The table collects r2SCAN results from VASP 6.6.1 for the band gaps of 6 crystals that contain lanthanum. All crystal structures are relaxed beforehand with PBEsol. The mean atomic mass follows from the formula alone and is not a result of the calculations.

```
crystal         structure  band gap (eV)  mean atomic mass (u)
KLaTi2O6             Pmm2          2.260                 36.97
LaTiNO2        I2_12_12_1          1.629                 46.56
NaLaMg4As4           P2/m          1.221                 55.88
La2CuO4              Cmce          0.000                 57.91
LaCeAu2Bi2Sb2        Pmm2          0.000                166.81
BaLaAg10             Pmmm          0.000                112.91
```

Crystals that contain oxygen, 3 in number, reach a mean band gap of 1.296 eV, while the others reach 0.407 eV. The band gap mostly decreases as the mean atomic mass increases: a higher mean atomic mass usually comes with a smaller band gap.